Computed defect formation energy and outward shift of the neighbours of point defects in crystals that contain tantalum

We computed defect formation energy and outward shift of the neighbours with PET-OMat-S in UPET for 9 point defects in crystals that contain tantalum, and the table gives the results.

```
crystal    crystal structure                                              defect  defect formation energy (eV)  mean outward shift of neighbours (Å)
TaAl3                 I4/mmm          Al vacancy (site 1 of 2), cell of 35 atoms                         1.512                                 −0.03
Li2TaNbO6                 R3          Li vacancy (site 1 of 2), cell of 39 atoms                         4.119                                  0.10
TaCu3Se4               P-43m                 Cu-on-Ta antisite, cell of 32 atoms                         4.082                                 −0.02
Ta2AgSb3               P-4m2          Sb vacancy (5-fold site), cell of 23 atoms                         3.318                                  0.10
Ta2NbSi6                C222                 Si-on-Ta antisite, cell of 36 atoms                         4.381                                  0.00
TaNbC2                  P2/m           C vacancy (site 3 of 4), cell of 23 atoms                         0.148                                  0.06
Ta3Si5Ge                  C2  Si-on-Ta antisite (10-fold site), cell of 27 atoms                         4.094                                  0.01
TiTaNb2C2               P3m1                        Ti vacancy, cell of 23 atoms                         4.759                                  0.08
Ta3Nb                  Fm-3m                 Ta-on-Nb antisite, cell of 32 atoms                        −0.018                                  0.01
```

For the defect formation energy, the extremes are the Ti vacancy in TiTaNb2C2 (4.759 eV) and the Ta-on-Nb antisite in Ta3Nb (−0.018 eV). Sorting the table by defect formation energy does not bring the outward shift of the neighbours into any clear order. The defects are neutral, and their energies are for atoms exchanged with the pure elements.